# Calculated outward shift of the neighbours and defect formation energy of point defects in crystals that contain arsenic

What follows is a table of 13 point defects in crystals that contain arsenic. The outward shift of the neighbours and defect formation energy given for each were calculated in SevenNet with SevenNet-0+D3(BJ).

| crystal | crystal structure | defect | mean outward shift of neighbours (Å) | defect formation energy (eV) |
|---|---|---|---|---|
| In6As5P | Cm | As vacancy (site 2 of 5), cell of 35 atoms | −0.526 | 1.4 |
| AlGaInAs3 | Imm2 | As vacancy (next to 2 Al and 2 In), cell of 29 atoms | −0.456 | 2.2 |
| AlGaAsP | R3m | As vacancy, cell of 27 atoms | −0.433 | 3.0 |
| Al3In2As5 | Imm2 | In vacancy, cell of 29 atoms | −0.401 | 1.9 |
| InAs | wurtzite | In vacancy, cell of 35 atoms | −0.373 | 1.3 |
| AlGaSbAs | R3m | Ga vacancy, cell of 27 atoms | −0.328 | 0.9 |
| Ga5InAs6 | Cm | Ga vacancy (site 4 of 5), cell of 23 atoms | −0.295 | 2.0 |
| Al2InAsP2 | P3m1 | P vacancy (next to 3 Al and 1 In), cell of 23 atoms | −0.286 | 3.0 |
| Al2SbAs | P3m1 | Al vacancy (next to 3 As and 1 Sb), cell of 35 atoms | −0.173 | 1.7 |
| In3SbAs2 | Cm | As-on-Sb antisite (site 2 of 2), cell of 24 atoms | −0.120 | −0.3 |
| Al3In3As5P | Pmm2 | As-on-In antisite (site 2 of 3), cell of 24 atoms | −0.102 | 1.0 |
| AlAs | zinc blende | Al-on-As antisite, cell of 32 atoms | 0.085 | 3.3 |
| BAs | zinc blende | As vacancy, cell of 53 atoms | 0.235 | 4.4 |

The largest outward shift of the neighbours in the table belongs to the As vacancy in BAs (0.235 Å), the smallest to the As vacancy in In6As5P (−0.526 Å). Between the outward shift of the neighbours and the defect formation energy no clear relation can be seen in this table.